**Point defects in crystals that contain oxygen: maximum gap near the Fermi level and maximum atomic spin moment**

The maximum gap near the Fermi level and maximum atomic spin moment were calculated for 6 point defects in crystals that contain oxygen. The method is rSCAN. The program is GPAW 26.7.0. The crystal structures were relaxed beforehand with a different method, PBEsol.

```
crystal	crystal structure	defect	max. gap near the Fermi level (eV)	max. spin moment of an atom (μB)
GeO2	P3_221	16.7% Al	3.57	0.195
SiO2	P1	25% Bi	3.99	0.200
MgZn4O5	R3m	Zn vacancy (site 2 of 4), cell of 29 atoms	1.48	0.250
GeSn3O8	Immm	Sn vacancy (site 1 of 2), cell of 23 atoms	1.07	0.403
SrTiO3	cubic perovskite	Ti-on-Sr antisite, cell of 40 atoms	2.04	1.506
Ba3Ta2NiO9	P-3m1	Ta interstitial, cell of 31 atoms	1.17	1.608
```

The largest value of the maximum gap near the Fermi level is 3.99 eV, for SiO2 with 25% Bi. The smallest is 1.07 eV, for the Sn vacancy in GeSn3O8. The maximum atomic spin moment and the maximum gap near the Fermi level tend to move in opposite directions. A larger maximum atomic spin moment mostly goes with a smaller maximum gap near the Fermi level. The tendency does not hold for SiO2 with 25% Bi and GeO2 with 16.7% Al. The maximum atomic spin moment of SiO2 with 25% Bi is larger (0.200 μB, against 0.195 μB for GeO2 with 16.7% Al). Its maximum gap near the Fermi level is larger (3.99 eV, against 3.57 eV).